**Table of density of states near the Fermi level, volume per atom, density and lattice parameter c for crystals of space group I4/mcm that contain boron**

Listed below are 7 crystals of space group I4/mcm that contain boron. For each, the density of states near the Fermi level, volume per atom, density and lattice parameter c were calculated with LDA, using VASP.

| crystal | DOS within 0.2 eV of the Fermi level (states/eV per atom) | volume per atom (Å³) | density (g/cm³) | c (Å) |
|---|---|---|---|---|
| W2B | 0.6 | 12.0 | 17.4 | 4.7384 |
| Mo2B | 0.7 | 11.8 | 9.5 | 4.7157 |
| Re2B | 0.4 | 11.3 | 18.7 | 4.5409 |
| Ni2B | 0.6 | 8.3 | 8.6 | 4.1758 |
| Co2B | 1.1 | 8.1 | 8.8 | 4.1116 |
| Fe2B | 1.1 | 8.2 | 8.2 | 4.0426 |
| Mn2B | 0.8 | 8.3 | 8.0 | 4.0297 |

The volume per atom ranges from 8.1 Å³ for Co2B to 12.0 Å³ for W2B. A larger lattice parameter c tends to go with a larger volume per atom. The rule does not hold for every pair. Co2B and Mn2B form an exception. The lattice parameter c of Co2B is 4.1116 Å, against 4.0297 Å for Mn2B. The volume per atom of Co2B is 8.1 Å³, which is smaller than the 8.3 Å³ of Mn2B.